# Table of band gaps for crystals of space group P3m1

This entry covers 7 crystals of space group P3m1. Their band gaps were calculated with PW91, using GPAW 26.7.0. LDA was used for the preceding structure relaxation. The mean atomic mass is given for reference. It follows from the formula alone.

```
crystal,mean atomic mass (u),band gap (eV)
Al3In3Sb5P,89,0.0
CdPbTe2,144,0.7
CdPbS2,96,1.1
AlGaIn4P3N3,58,0.0
AlGa2P3,43,1.6
Ta2GeSnC2,96,0.0
CdPbSe2,119,0.8
```

Along CdPbS2 1.1 eV, CdPbSe2 0.8 eV, CdPbTe2 0.7 eV, only one element changes, each time to the next one down its group. The band gap drops with each step. These data show no clear trend of mean atomic mass with band gap.